Computed effective electron mass, minimum direct gap and volume per atom for crystals that contain nitrogen

With r2SCAN+D3(BJ) in VASP, the effective electron mass, minimum direct gap and volume per atom were calculated for 8 crystals that contain nitrogen, and the table collects the results. The column of mean atomic mass is derived from the formula rather than calculated.

| crystal | structure | mean atomic mass (u) | electron mass (mₑ) | minimum direct gap (eV) | volume per atom (Å³) |
|---|---|---|---|---|---|
| H4SeCN2 | P2_12_12 | 15.38 | 1.209 | 3.414 | 11.454 |
| H4CSN2 | P2_12_12 | 9.51 | 1.161 | 3.974 | 10.384 |
| B2PN | Amm2 | 16.65 | 0.477 | 1.411 | 12.468 |
| SnH4N2F2 | C2/m | 20.97 | 0.409 | 3.883 | 9.151 |
| BN | wurtzite | 12.41 | 0.403 | 8.991 | 5.872 |
| ZnSiN2 | P3m1 | 30.37 | 0.270 | 1.230 | 10.362 |
| Al3PN2 | Amm2 | 23.32 | 0.257 | 1.099 | 18.029 |
| InB5P3N3 | Amm2 | 25.32 | 0.173 | 0.692 | 13.515 |

At the extremes of volume per atom stand Al3PN2 with 18.029 Å³ and BN with 5.872 Å³. Crystals with a larger minimum direct gap tend to have a smaller volume per atom. A counterexample is H4SeCN2, whose minimum direct gap of 3.414 eV is larger than the 1.230 eV of ZnSiN2, while its volume per atom, 11.454 Å³, is larger than the 10.362 Å³ found for ZnSiN2.